Table of mean nearest-neighbour distance and energy above the bulk for single layers

The values of mean nearest-neighbour distance and energy above the bulk in this table are calculated, not measured. They come from PBE+D3(BJ) runs in VASP for 12 single layers.

| crystal | mean nearest-neighbour distance (Å) | energy above the bulk (J/m²) |
|---|---|---|
| InSb3Te6 | 2.99 | 0.47 |
| Sb4AsTe4Br | 2.91 | 0.43 |
| ScBiSb2Te3Se3 | 2.81 | 0.42 |
| YCl | 2.77 | 0.23 |
| ZrPI | 2.70 | 0.48 |
| W2Mo2Te7S | 2.66 | 0.59 |
| In4Se3S | 2.62 | 0.29 |
| Mo2TeSeS2 | 2.48 | 0.63 |
| ZnIn2S4 | 2.43 | 0.57 |
| HfPbPN | 2.40 | 0.70 |
| ZrHfTeO3 | 2.18 | 0.38 |
| Mn3CrO8 | 1.92 | 0.26 |

These data show no clear trend of energy above the bulk with mean nearest-neighbour distance. The mean nearest-neighbour distance ranges from 1.92 Å for Mn3CrO8 to 2.99 Å for InSb3Te6.